# Results for selenium-doped crystals: distance to the site's neighbours, change in volume per atom and gap between filled and empty levels

This table holds distance to the site's neighbours, change in volume per atom and gap between filled and empty levels of 11 selenium-doped crystals, all worked out by calculation in VASP 6.6.1 with r2SCAN+D3(BJ).

| crystal | crystal structure | defect | mean distance to neighbours (Å) | change in volume (%) | gap between filled and empty levels (eV) |
|---|---|---|---|---|---|
| BiSBr | Pnma | Se-doped, cell of 24 atoms | 2.93 | -0.3 | 0.66 |
| BiI | C2/m | Se-doped, cell of 24 atoms | 2.74 | -2.4 | 0.00 |
| Cd3HgTe4 | R3m | Se-doped, cell of 32 atoms | 2.69 | -1.2 | 0.52 |
| HfS2 | CdI2 type | Se-doped, cell of 27 atoms | 2.66 | 0.9 | 1.37 |
| SbI3 | R-3 | Se-doped, cell of 32 atoms | 2.61 | -1.9 | 0.00 |
| Zr2TiVS8 | P-3m1 | Se-doped, cell of 36 atoms | 2.57 | 0.6 | 0.00 |
| Ga2AsN | P-4m2 | Se-doped, cell of 32 atoms | 2.57 | 4.6 | 0.00 |
| WMoS4 | Cm | Se-doped, cell of 36 atoms | 2.53 | 0.7 | 1.03 |
| WMo3S8 | Pmm2 | Se-doped, cell of 24 atoms | 2.52 | 1.0 | 0.97 |
| GaS | P6_3/mmc | Se-doped, cell of 32 atoms | 2.43 | 0.8 | 1.87 |
| BN | wurtzite | Se-doped, cell of 36 atoms | 1.87 | 6.1 | 0.00 |

There is no clear relation between the gap between filled and empty levels and the change in volume per atom in this table. Mean gap between filled and empty levels: 0.98 eV for the 6 crystals that contain sulfur, 0.10 eV for the rest.